The 12 sheets that contain germanium in the table were treated with rev-vdW-DF2 in VASP, and their ionisation energy and mean nearest-neighbour distance are given as calculated.

```json
[
  {"crystal": "GeC", "form": "2 layers", "ionisation energy (eV)": 5.12, "mean nearest-neighbour distance (Å)": 1.87},
  {"crystal": "GeSnO2", "form": "single layer", "ionisation energy (eV)": 5.82, "mean nearest-neighbour distance (Å)": 2.01},
  {"crystal": "GeO", "form": "single layer", "ionisation energy (eV)": 5.72, "mean nearest-neighbour distance (Å)": 2.09},
  {"crystal": "GeAs", "form": "2 layers", "ionisation energy (eV)": 4.98, "mean nearest-neighbour distance (Å)": 2.48},
  {"crystal": "GeSnSeS", "form": "2 layers", "ionisation energy (eV)": 4.88, "mean nearest-neighbour distance (Å)": 2.55},
  {"crystal": "GeSe", "form": "3 layers", "ionisation energy (eV)": 4.71, "mean nearest-neighbour distance (Å)": 2.57},
  {"crystal": "Sc2Ge2S5", "form": "2 layers", "ionisation energy (eV)": 6.19, "mean nearest-neighbour distance (Å)": 2.60},
  {"crystal": "Ge2Sb2S5", "form": "turned 180°, S over S", "ionisation energy (eV)": 5.70, "mean nearest-neighbour distance (Å)": 2.69},
  {"crystal": "Ge2Sb2Se5", "form": "single layer", "ionisation energy (eV)": 5.47, "mean nearest-neighbour distance (Å)": 2.81},
  {"crystal": "GeI2", "form": "2 layers", "ionisation energy (eV)": 5.99, "mean nearest-neighbour distance (Å)": 3.02},
  {"crystal": "GeBiSbTe4", "form": "2 layers", "ionisation energy (eV)": 4.88, "mean nearest-neighbour distance (Å)": 3.02},
  {"crystal": "La2GeI2", "form": "3 layers", "ionisation energy (eV)": 5.01, "mean nearest-neighbour distance (Å)": 3.16}
]
```

No consistent trend links the mean nearest-neighbour distance to the ionisation energy here.